Volume per atom, formation energy, band gap on the k-point mesh and maximum atomic spin moment of crystals of four elements

Calculations with PBE+U in VASP provide the volume per atom, formation energy, band gap on the k-point mesh and maximum atomic spin moment of the 11 crystals of four elements shown in the table below. Zero stands for any gap under 0.1 eV. Calculations such as these do not indicate whether all of the crystals can be made. Certain of them exist solely on paper.

```
crystal       structure  volume per atom (Å³)  formation energy (eV/atom)  gap on the k-point mesh (eV)  max. spin moment of an atom (μB)
EuBe2Si2O7       Pmn2_1                  11.1                      −3.271                          3.17                              6.74
K3Ti7FeO17           Cm                  13.2                      −3.157                          2.38                              4.30
Ba2CoB2O6          C2/m                  13.0                      −2.808                          2.85                              2.74
LiTiMnO4           C2/c                  10.9                      −2.740                          1.47                              3.83
Rb2Zn3NiF10         P-1                  15.6                      −2.640                          3.41                              1.84
Ca2CrSbO5          Ima2                  13.8                      −2.574                          1.33                              2.86
MnCr4FeO8          Imm2                  11.2                      −2.252                          2.52                              4.57
Ba2LiFe3O6         Fmmm                  15.0                      −2.061                          1.20                              3.69
SrMn3NiO8          R-3m                  13.8                      −2.046                          1.20                              3.19
Ba4Co6SeO16        Fmm2                  18.3                      −1.940                          1.22                              2.94
Sr2Eu2Zn3Si5      P-6m2                  23.6                      −0.416                          0.00                              6.73
```

In general, the band gap on the k-point mesh decreases as the formation energy increases, although the correspondence is not strict. Rb2Zn3NiF10 departs from this trend. Its formation energy is higher than that of K3Ti7FeO17 (−2.640 eV/atom against −3.157 eV/atom), yet its band gap on the k-point mesh is larger (3.41 eV against 2.38 eV). A similar exception is presented by MnCr4FeO8 and LiTiMnO4. Of the two, MnCr4FeO8 has the higher formation energy (−2.252 eV/atom and −2.740 eV/atom, respectively), while its band gap on the k-point mesh of 2.52 eV is nonetheless larger than the value of 1.47 eV obtained for LiTiMnO4. The formation energy ranges from −3.271 eV/atom for EuBe2Si2O7 to −0.416 eV/atom for Sr2Eu2Zn3Si5.